The maximum zone-centre phonon frequency without LO shift and formation energy of 9 crystals of four elements were calculated with PBE by means of VASP. The values are reported in the table below.

| crystal | structure | max. phonon at Γ, no LO shift (cm⁻¹) | formation energy (eV/atom) |
|---|---|---|---|
| Fe2SnPbO6 | R3 | 586 | -1.2676 |
| SrHfSb2Se2 | P4mm | 172 | -0.9248 |
| GaInSbAs | Pmm2 | 214 | -0.1772 |
| PbBIF4 | F-43m | 987 | -2.1969 |
| BaSn2PbO6 | Amm2 | 651 | -1.7724 |
| Ba2YTaO6 | Fm-3m | 796 | -3.2039 |
| AgSbTeSe | P3m1 | 147 | -0.1112 |
| LaLu2YO6 | P-3m1 | 579 | -3.4811 |
| Sr2HfTiO6 | Fm-3m | 824 | -3.2646 |

In general, a higher formation energy is accompanied by a lower maximum zone-centre phonon frequency without LO shift, although the relation is not strict. The tendency does not hold for PbBIF4 and LaLu2YO6. Here PbBIF4 has the higher formation energy (-2.1969 eV/atom, against -3.4811 eV/atom for LaLu2YO6), but its maximum zone-centre phonon frequency without LO shift, 987 cm⁻¹, is higher than the 579 cm⁻¹ found for LaLu2YO6. Among the crystals listed, AgSbTeSe has the highest formation energy, at -0.1112 eV/atom, whereas the lowest formation energy, -3.4811 eV/atom, belongs to LaLu2YO6.